# Computed values of outward shift of the neighbours, maximum shift of a host atom and defect formation energy: point defects in crystals that contain cadmium

For each of 14 point defects in crystals that contain cadmium, the table gives outward shift of the neighbours, maximum shift of a host atom and defect formation energy. The values come from calculations with PET-OMAD-S, carried out in UPET.

\begin{tabular}{lrrrrr}
\hline
crystal & crystal structure & defect & mean outward shift of neighbours (Å) & max. shift of a host atom (Å) & defect formation energy (eV) \\
\hline
Zn5Cd & P-6m2 & Cd vacancy, cell of 23 atoms & -0.07 & 0.134 & 0.00 \\
CdHg5Te6 & P31m & Hg-on-Te antisite (site 2 of 3), cell of 36 atoms & 0.24 & 0.372 & 1.32 \\
Cd3Te2Se & C2 & Se vacancy, cell of 23 atoms & 0.04 & 1.202 & 2.05 \\
MgCd3S4 & Amm2 & S vacancy (next to 4 Cd), cell of 31 atoms & -0.40 & 0.549 & 2.60 \\
Mg4ZnCdAs4 & P1 & Zn-on-As antisite (next to 1 Cd and 6 Mg), cell of 30 atoms & -0.04 & 0.610 & 2.38 \\
Zn7CdS8 & P3m1 & S vacancy (site 8 of 8), cell of 47 atoms & -0.31 & 0.890 & 3.20 \\
Zn2CdSeS2 & Imm2 & Zn-on-Cd antisite, cell of 30 atoms & -0.15 & 0.151 & -0.30 \\
CdPb5Te6 & C2/m & Te vacancy (next to 6 Pb), cell of 23 atoms & -0.07 & 0.219 & 1.78 \\
ZnCd3Te4 & P-43m & Cd-on-Zn antisite, cell of 32 atoms & 0.15 & 0.145 & 0.02 \\
Ti2Cd & I4/mmm & Cd vacancy, cell of 26 atoms & -0.03 & 0.110 & 1.28 \\
Zn3CdHg3Te7 & R3m & Hg-on-Zn antisite (site 3 of 3), cell of 42 atoms & 0.14 & 0.146 & 0.45 \\
ZnCd3SeS3 & P3m1 & Se-on-S antisite (site 2 of 3), cell of 32 atoms & 0.08 & 0.112 & 0.21 \\
Cd2SeS & P3m1 & S-on-Se antisite, cell of 36 atoms & -0.09 & 0.100 & -0.16 \\
CdAg3 & P6\_3/mmc & Ag vacancy, cell of 23 atoms & -0.03 & 0.088 & 0.81 \\
\hline
\end{tabular}

The table shows a tendency for the maximum shift of a host atom to be larger in crystals whose defect formation energy is higher. An exception is the Ag vacancy in CdAg3: its defect formation energy is higher than that of the Zn-on-Cd antisite in Zn2CdSeS2 (0.81 eV against -0.30 eV), but its maximum shift of a host atom is smaller (0.088 Å against 0.151 Å). The defect formation energy is highest for the S vacancy in Zn7CdS8 (3.20 eV) and lowest for the Zn-on-Cd antisite in Zn2CdSeS2 (-0.30 eV).